## Density and volume per atom for crystals that contain sulfur

Calculations with PBEsol in the unnamed plane-wave code gave the density and volume per atom shown here. The set covers 6 crystals that contain sulfur.

```
crystal  structure  density (g/cm³)  volume per atom (Å³)
Cs3AuS       Pm-3m              3.7                  56.0
ZnS       P4_2/mnm              4.0                  20.2
Ba2S          R-3m              4.0                  42.4
VCu3S4       P-43m              4.1                  18.8
MoS2     CdI2 type              5.0                  17.9
Rh2S3     corundum              6.3                  15.9
```

In most cases, where the density is higher, the volume per atom is smaller.